## Formation energy, density and volume per atom of crystals of two elements

We calculated the formation energy, density and volume per atom of 9 crystals of two elements with PET-OMAD-S, using UPET, and collected the results in the table below. Unlike the other columns, the mean atomic mass needs no calculation. The formula gives it.

```
crystal  structure  formation energy (eV/atom)  mean atomic mass (u)  density (g/cm³)  volume per atom (Å³)
BiSb3          R3m                       0.001                   144             7.69                 31.02
La8Te        P-62m                      -0.369                   138             6.73                 33.97
NbMo5         Cmmm                      -0.050                    95            10.13                 15.65
BaS       P6_3/mmc                      -1.988                    85             3.64                 38.67
MoAs2         C2/m                      -0.318                    82             8.23                 16.54
ZrGa2         Fddd                      -0.400                    77             7.14                 17.89
SiGe3          R3m                       0.010                    61             4.65                 21.97
RuP4           P-1                      -0.521                    45             4.88                 15.32
RuB2          Pmmn                      -0.323                    41             7.69                  8.84
```

Crystals with a larger volume per atom tend to have a higher mean atomic mass as well. SiGe3 and NbMo5 are an exception. SiGe3 has a larger volume per atom than NbMo5 (21.97 Å³ and 15.65 Å³), but a lower mean atomic mass (61 u and 95 u). The range of volume per atom runs from 8.84 Å³ for RuB2 up to 38.67 Å³ for BaS.